**Crystals that contain antimony: maximum atomic spin moments**

Listed below are the maximum atomic spin moments of 11 crystals that contain antimony, as calculated in SIESTA with PBEsol. Prior to these calculations, the crystal structures were relaxed with PBE. The column for the mean atomic mass is derived from the formula of each crystal rather than from the calculations.

| crystal | structure | max. spin moment of an atom (μB) | mean atomic mass (u) |
|---|---|---|---|
| InFeCo4NiSb | R3m | 2.926 | 73 |
| CrSb | NiAs type | 2.876 | 87 |
| CoAgSnSb | Pmn2_1 | 0.646 | 102 |
| BaMnSb2 | I4/mmm | 3.999 | 109 |
| FeSbS4 | Cmmm | 1.960 | 51 |
| Mn2PbSb | P-6m2 | 3.494 | 110 |
| FeSbO4 | I-4m2 | 3.820 | 40 |
| MgCoAgSb | Pmn2_1 | 0.001 | 78 |
| Mn3Pt3SbP2 | P-6 | 3.794 | 104 |
| Mn2SbAsO6 | R3m | 3.697 | 40 |
| MnPd2Sb | Pm-3m | 3.994 | 97 |

The maximum atomic spin moment does not appear to follow the mean atomic mass in any consistent way across this set of crystals. The mean maximum atomic spin moment is 1.191 μB for the 3 crystals that contain cobalt and 3.454 μB for those that do not.